I ran SevenNet-l3i5 calculations in SevenNet 0.13.0 for 7 crystals with the rock-salt structure, and the table gives their volume per atom, formation energy and density. Mean atomic masses are taken from the formulas and are not calculated results.

```
crystal,volume per atom (Å³),formation energy (eV/atom),mean atomic mass (u),density (g/cm³)
LiO,8.360,-1.0114,11,2.3
NdO,16.107,-2.7324,80,8.3
BaSe,37.379,-2.0621,108,4.8
ZnTe,24.030,-0.1847,96,6.7
HfN,11.675,-1.7908,96,13.7
MgTe,26.676,-0.7915,76,4.7
FeN,8.523,0.1750,35,6.8
```

Crystals with a higher mean atomic mass mostly have a larger volume per atom as well. HfN does not follow this: its mean atomic mass is higher than that of MgTe (96 u against 76 u), yet its volume per atom is smaller (11.675 Å³ against 26.676 Å³). The volume per atom is largest for BaSe (37.379 Å³) and smallest for LiO (8.360 Å³).